The table below lists the density and Debye temperature of 18 crystals that contain titanium, calculated with rigid-ion Morse in LAMMPS 22 Jul 2025.

```
crystal               structure  density (g/cm³)  elastic Debye temperature (K)
Ba2TiSnO6                P4/mmm            6.650                         516.73
Ba4TiSnO8                  C2/m            6.324                         360.73
TiSiSn2O8                   P-1            5.752                         700.57
TiSnO4                  P-42_1m            5.697                         694.28
BaSrTi2O6                 Fm-3m            5.552                         580.38
BaSrTiO4                   I4mm            5.470                         408.58
TiSiGe2O8                  Pmmn            5.144                         843.93
Ti2SiSnO8                  Pmmm            4.970                         720.64
Ti2MnZnO6                    R3            4.806                         576.25
Mg2TiSnO6                    R3            4.697                         592.19
SrCaTi2O6                P4/mmm            4.521                         682.66
CaTi2ZnO6                P4/mmm            4.376                         706.18
Ca6Ti2CoNiO12               R32            4.011                         548.67
MgTiO3                      R3c            3.880                         788.02
MgTiO3         cubic perovskite            3.606                         792.81
Zr2TiSi3O12                  P2            2.989                         308.92
TiO2                     P3_121            2.304                         349.87
TiSiO4                   C222_1            2.044                         418.60
```

The density does not appear to follow the Debye temperature in any consistent way here. The mean density is 5.999 g/cm³ among the 4 crystals that contain barium and 4.200 g/cm³ among the rest. In terms of density, the extremes are Ba2TiSnO6 (6.650 g/cm³) and TiSiO4 (2.044 g/cm³).